Crystals that contain platinum: calculated volume per atom, maximum atomic spin moment and density

The following table summarises calculated volume per atom, maximum atomic spin moment and density for 14 crystals that contain platinum, obtained with PBEsol in the unnamed code.

```
crystal              volume per atom (Å³)  max. spin moment of an atom (μB)  density (g/cm³)
MnFe2Ni5Pt4 (Pmmm)                  12.44                              3.48           13.797
Fe5Co4Pt (P4/mmm)                   11.49                              2.83           10.261
Mn3Cu2PtSb3 (P3m1)                  18.41                              3.86            8.542
MnPt3 (Cu3Au type)                  14.53                              3.69           18.295
NiCu3Pt (R3m)                       12.13                              0.43           12.171
Co3Ni4Pd8Pt (R3m)                   13.00                              2.00           11.637
MnPtSe2 (Pmma)                      17.61                              3.17            9.616
Co2Ni2PdPt (P3m1)                   12.18                              1.87           12.195
Fe2PdPt5 (I4/mmm)                   14.29                              3.26           17.333
CoPt (WC type)                      13.09                              1.93           16.111
FeCo4Pt3 (I4/mmm)                   12.49                              2.91           14.568
Ni8Pd3Pt (C2/m)                     11.97                              0.78           11.379
MnFeNi2Pt4 (I4/mmm)                 13.28                              3.45           15.761
Fe3Cu4Pd3Pt2 (P2/m)                 13.05                              3.09           11.995
```

The volume per atom ranges from 11.49 Å³ for Fe5Co4Pt to 18.41 Å³ for Mn3Cu2PtSb3. Sorting the crystals by maximum atomic spin moment reveals a general tendency for the volume per atom to be larger where the maximum atomic spin moment is larger. The trend does not hold for every pair. For MnFe2Ni5Pt4 the maximum atomic spin moment is 3.48 μB, larger than the 1.93 μB of CoPt, but the volume per atom of MnFe2Ni5Pt4 is 12.44 Å³, which is smaller than the 13.09 Å³ found for CoPt. For the 5 crystals that contain manganese, the volume per atom averages 15.25 Å³. The remaining entries average 12.63 Å³.